### Comparison of densities of states near the Fermi level across crystals that contain silicon

This page collects the densities of states near the Fermi level of 11 crystals that contain silicon, as calculated with rSCAN in VASP 6.6.1. Structures were not relaxed in these runs but taken from a prior relaxation with PBE. The column for mean atomic mass is derived from the formula alone and is not a calculated result.

| crystal | structure | mean atomic mass (u) | DOS within 0.2 eV of the Fermi level (states/eV per atom) |
|---|---|---|---|
| Ti6Si2B | P-62m | 39 | 0.585 |
| ZnNi3Si | Pm-3m | 54 | 0.572 |
| HfVSiGe | Pmm2 | 83 | 0.538 |
| Ti2TaNbSi4 | Pmmm | 60 | 0.462 |
| Ta2SiGe | Pmmm | 116 | 0.408 |
| MoSi2C3 | Imm2 | 31 | 0.395 |
| Pt2Si | I4/mmm | 139 | 0.239 |
| PtSi | Pnma | 112 | 0.231 |
| PdPt3Si4 | Pm | 100 | 0.229 |
| Si2P2O | I4/mmm | 27 | 0.203 |
| SiC | NiAs type | 20 | 0.094 |

Set against each other, the density of states near the Fermi level and the mean atomic mass of these crystals show no clear connection. The density of states near the Fermi level is highest for Ti6Si2B and lowest for SiC, at 0.585 states/eV per atom and 0.094 states/eV per atom respectively.